# The formation energy, mean nearest-neighbour distance and band gap of crystals that contain caesium

In the table below are the formation energy, mean nearest-neighbour distance and band gap of 10 crystals that contain caesium. These values were not taken from elsewhere but calculated by us with LDA in VASP 6.6.1. We list the mean atomic mass only for reference, since it follows from the chemical formula and not from the calculations.

| crystal | formation energy (eV/atom) | mean nearest-neighbour distance (Å) | mean atomic mass (u) | band gap (eV) |
|---|---|---|---|---|
| Cs4BaNa7 (P-3m1) | 0.02 | 3.9036 | 69 | 0.00 |
| Cs5SeCl3 (P-62m) | -1.57 | 3.2830 | 94 | 0.78 |
| CsTlI3 (cubic perovskite) | -1.15 | 3.2539 | 144 | 0.00 |
| CsCdI2Br (C2) | -1.31 | 3.0119 | 116 | 1.18 |
| Cs2Nb2I3Br3 (Amm2) | -1.30 | 2.8676 | 107 | 0.65 |
| Cs4VTlP4 (I222) | -0.38 | 2.7250 | 91 | 0.16 |
| CsBiO2 (P4mm) | -1.42 | 2.3320 | 93 | 1.02 |
| CsLuCuO3 (Imm2) | -1.92 | 2.0767 | 70 | 0.00 |
| CsRbW4O12 (F-43m) | -2.50 | 2.0645 | 64 | 0.00 |
| CsLuNiO3 (Imm2) | -1.96 | 2.0373 | 69 | 0.00 |

Among these crystals, Cs4BaNa7 has the largest mean nearest-neighbour distance, at 3.9036 Å, while CsLuNiO3 has the smallest, at 2.0373 Å. On the whole, crystals with a higher formation energy also tend to have a larger mean nearest-neighbour distance, although the trend is not without exceptions. This tendency does not hold everywhere. Cs4VTlP4 has a higher formation energy than Cs5SeCl3 (-0.38 eV/atom against -1.57 eV/atom), yet its mean nearest-neighbour distance of 2.7250 Å is smaller than the 3.2830 Å of Cs5SeCl3.